This table covers 12 crystals of space group R-3m. The columns give Poisson's ratio and Debye temperature, calculated with PET-OMat-S using UPET 0.3.1.

<table>
<tr><th>crystal</th><th>Poisson's ratio</th><th>elastic Debye temperature (K)</th></tr>
<tr><td>HgSnSe2</td><td>0.4397</td><td>103.5</td></tr>
<tr><td>K2Pb3Bi</td><td>0.3564</td><td>111.0</td></tr>
<tr><td>NaHgBr2</td><td>0.3357</td><td>126.7</td></tr>
<tr><td>GaIn4Sb4As</td><td>0.3655</td><td>163.0</td></tr>
<tr><td>Ag2Bi2SeS3</td><td>0.3818</td><td>167.4</td></tr>
<tr><td>Co3Pb2</td><td>0.3284</td><td>194.7</td></tr>
<tr><td>Y2BiSb</td><td>0.2711</td><td>215.5</td></tr>
<tr><td>SiSn4</td><td>0.2525</td><td>219.8</td></tr>
<tr><td>Ce2AsN</td><td>0.2848</td><td>309.6</td></tr>
<tr><td>CaGe2</td><td>0.2099</td><td>326.7</td></tr>
<tr><td>Sc2Fe17C3</td><td>0.2753</td><td>455.8</td></tr>
<tr><td>CuScO2</td><td>0.3486</td><td>456.4</td></tr>
</table>

As a tendency, a higher Poisson's ratio goes with a lower Debye temperature. The tendency does not hold for CuScO2 and Y2BiSb. CuScO2 has a higher Poisson's ratio (0.3486 vs. 0.2711). Its Debye temperature is nonetheless higher (456.4 K vs. 215.5 K).